## Films that contain beryllium: electron affinity and minimum direct gap

Here are 7 films that contain beryllium together with their electron affinity and minimum direct gap. These values are calculated, not measured: the method is PBEsol, and the program is GPAW. The atomic positions and cell shapes were taken from a relaxation with r2SCAN.

| crystal | crystal structure | film | electron affinity (eV) | minimum direct gap (eV) |
|---|---|---|---|---|
| BeF2(0001) | P3_121 | 8.7 Å | 2.05 | 6.92 |
| Zn2BeS3(11-20) | P3m1 | 3.7 Å | 2.79 | 3.62 |
| Zn2BeSe2S(11-20) | P3m1 | 9.5 Å | 3.42 | 2.36 |
| BeCd4Te3Se2(010) | Cm | 4.3 Å | 3.30 | 2.34 |
| Zn2BeTeS2(010) | Imm2 | 3.9 Å | 2.57 | 2.15 |
| ZnBeCdSe3(11-20) | P3m1 | 7.9 Å | 3.85 | 1.97 |
| BeSiAs2(110) | I-42d | 15.1 Å | 4.65 | 1.06 |

Reading down the electron affinity column, BeSiAs2(110) has the largest value at 4.65 eV, and BeF2(0001) has the smallest at 2.05 eV. As a rule, a larger electron affinity tends to come with a smaller minimum direct gap in this table, though not in every case. A departure from this is found for Zn2BeSe2S(11-20) and Zn2BeTeS2(010). Although the electron affinity of Zn2BeSe2S(11-20) is larger (3.42 eV versus 2.57 eV), its minimum direct gap is larger (2.36 eV versus 2.15 eV).